We calculated the c-axis lattice thermal conductivity at 300 K and Debye temperature of 11 crystals of space group R3m with PBEsol, using VASP. The results are collected in the table. The mean atomic mass column needs no calculation, since it follows from the formula alone.

\begin{tabular}{lrrr}
\hline
crystal & mean atomic mass (u) & c-axis lattice thermal conductivity at 300 K (W/(m K)) & elastic Debye temperature (K) \\
\hline
AlGaB2N4 & 21.8 & 18.64 & 916.1 \\
ScAlIn2N4 & 44.7 & 4.93 & 624.1 \\
MgAlInO4 & 32.9 & 16.34 & 554.1 \\
Al3B2As3P2 & 38.9 & 11.97 & 485.1 \\
ZnBeS2 & 34.6 & 23.45 & 469.1 \\
Al3Ga2As3P2 & 50.7 & 20.00 & 398.6 \\
Al2GaIn2P5 & 50.8 & 16.63 & 384.2 \\
Al4Sb3P & 63.0 & 14.53 & 312.4 \\
AlInAs2 & 72.9 & 16.09 & 292.7 \\
AlIn4As5 & 86.1 & 10.70 & 255.4 \\
AlGaIn2Sb4 & 101.7 & 9.28 & 221.2 \\
\hline
\end{tabular}

The Debye temperature ranges from 221.2 K for AlGaIn2Sb4 to 916.1 K for AlGaB2N4. There is a tendency for the mean atomic mass to be lower when the Debye temperature is higher. One exception is ScAlIn2N4. Its Debye temperature is higher than that of ZnBeS2 (624.1 K against 469.1 K), and still its mean atomic mass, at 44.7 u, is higher than that of ZnBeS2, at 34.6 u.